Table of density, elastic constant C44 and shear modulus, crystals of space group P-3m1

Calculations with rev-vdW-DF2 in VASP gave the density, elastic constant C44 and shear modulus shown here. The set covers 6 crystals of space group P-3m1.

```
crystal      density (g/cm³)  C44 (GPa)  shear modulus (GPa)
TaPtSe4                 8.63      15.41                 24.7
Mg2Al2Te2S3             3.48      13.64                 21.1
Mg2In2Te2S3             4.42      12.56                 16.7
Zr2Se3S                 5.09      11.87                 24.4
SiH                     1.50       9.73                 19.6
GeH                     3.45       7.96                 16.6
```

The elastic constant C44 spans from 7.96 GPa for GeH to 15.41 GPa for TaPtSe4. A higher density usually goes with a higher elastic constant C44 in this table. Zr2Se3S goes against this. Its density is higher than that of Mg2Al2Te2S3 (5.09 g/cm³ against 3.48 g/cm³). Yet its elastic constant C44 is lower (11.87 GPa against 13.64 GPa).